### Band gaps for crystals that contain indium

Calculated values of band gaps follow for 16 crystals that contain indium. Method: r2SCAN+D3(BJ)-ATM. Program: the unnamed code. The structures had been relaxed beforehand with PBEsol. The mean atomic mass comes from the formula, not from the calculations.

```
crystal      structure  mean atomic mass (u)  band gap (eV)
GaInSb2             Cm                 107.0          0.000
AlIn4Sb2P3          Cm                  82.3          0.283
TaInN2            P3m1                  80.9          0.272
AlGa2In2As5        R3m                  77.1          0.423
GaInN2              Cm                  53.1          0.830
ScGaIn2N4         R-3m                  50.0          1.744
ScInN2              Cm                  46.9          1.907
YScGaInN4         R-3m                  46.8          1.178
YScGaInN4          R3m                  46.8          1.421
AlIn3O6             Cm                  46.7          1.742
Sc2InN3         P2_1/m                  41.1          1.640
Sc3InN4           R-3m                  38.2          1.044
Sc2GaInO6           R3                  37.0          4.450
Sc2AlInN4           Cm                  36.0          1.723
ScInSiGeO7          P1                  33.9          4.034
Sc4AlInN6           Pm                  33.8          1.288
```

- The band gap ranges from 0.000 eV for GaInSb2 to 4.450 eV for Sc2GaInO6.
- Crystals with a larger band gap mostly have a lower mean atomic mass.
- ScGaIn2N4 and Sc3InN4 are an exception. The band gap of ScGaIn2N4, 1.744 eV, exceeds that of Sc3InN4, 1.044 eV, yet the mean atomic mass of ScGaIn2N4 is higher: 50.0 u against 38.2 u.
- ScInN2 is another exception. It has the larger band gap (1.907 eV against 1.288 eV for Sc4AlInN6), yet its mean atomic mass is higher, at 46.9 u against 33.8 u.
- Mean band gap: 3.409 eV for the 3 crystals that contain oxygen, 1.058 eV for the rest.